The volumes per atom of 9 crystals of two elements are given below. These values come from calculations with PBE+D3(BJ) in VASP. One column is not a calculated result. The mean atomic mass follows from the formula of each crystal.

```
crystal  structure  mean atomic mass (u)  volume per atom (Å³)
Sn4Se3         P-1                   102                  27.7
InSb          R-3m                   118                  27.6
PbS           Cmcm                   120                  25.5
HoSe     rock salt                   122                  23.9
ZrC      rock salt                    52                  12.8
AlFe     CsCl type                    41                  11.4
TcN2      fluorite                    42                   9.4
Si3N4        Fd-3m                    20                   8.3
NbH2      fluorite                    32                   7.6
```

For Sn4Se3 the volume per atom is 27.7 Å³, the largest value in the table. For NbH2 it is 7.6 Å³, the smallest value. Compare any two crystals in the table. In most cases, the one with the larger volume per atom also has the higher mean atomic mass. Sn4Se3 and HoSe run against this tendency. Although Sn4Se3 has the larger volume per atom (27.7 Å³, compared with 23.9 Å³ for HoSe), its mean atomic mass of 102 u is lower than the 122 u of HoSe.